For 9 crystals that contain oxygen, the net spin moments per atom come from calculations with r2SCAN in VASP. The table collects them. The structures used here were relaxed with PBE+U before these calculations were made. The calculations do not give the mean atomic mass. It is derived from the formula of each crystal.

| crystal | structure | mean atomic mass (u) | net moment per atom (μB) |
|---|---|---|---|
| LiVMnO4 | Cmcm | 25.26 | 0.0 |
| Sc3Fe2O7 | Cm | 29.88 | 0.0 |
| MnGaFeO4 | Imma | 34.93 | 0.0 |
| CrAg2GeO5 | P4/nmm | 46.71 | 0.2 |
| Na3NiAg3O4 | P6_3mc | 46.84 | 0.0 |
| CrCoAg2O4 | C2/m | 48.83 | 0.4 |
| NiAg2GeO4 | Pc | 51.38 | 0.3 |
| Cs3K3MnO4 | P6_3mc | 57.72 | 0.5 |
| Cs4VO4 | C2/c | 71.84 | 0.1 |

Crystals with a larger net spin moment per atom mostly have a higher mean atomic mass as well. An exception to the trend: CrCoAg2O4 has a larger net spin moment per atom than Cs4VO4 (0.4 μB against 0.1 μB), but a lower mean atomic mass (48.83 u against 71.84 u).